Crystals that contain niobium: elastic constant C13, Debye temperature and Young's modulus

What follows is a table of 6 crystals that contain niobium. For each, the elastic constant C13, Debye temperature and Young's modulus come from calculations with AM05, carried out in SIESTA 5.4.2.

```
crystal,structure,C13 (GPa),elastic Debye temperature (K),Young's modulus (GPa)
NbN,I4_1md,158.2,824,611
TaNbC2,P4/mmm,151.3,645,528
LiNbO3,R3c,62.6,556,157
BaSr2Nb3O9,P-3m1,137.0,554,246
NbP,I4_1md,137.2,550,288
NbAs,I4_1md,122.4,441,243
```

Of all the crystals in the table, NbN has the highest elastic constant C13, at 158.2 GPa, and LiNbO3 has the lowest, at 62.6 GPa. The order of the crystals by elastic constant C13 is identical to their order by Young's modulus, without a single exception. Consider NbN 158.2 GPa, NbP 137.2 GPa, NbAs 122.4 GPa. As one element is replaced by the next heavier member of its group, the elastic constant C13 decreases each time.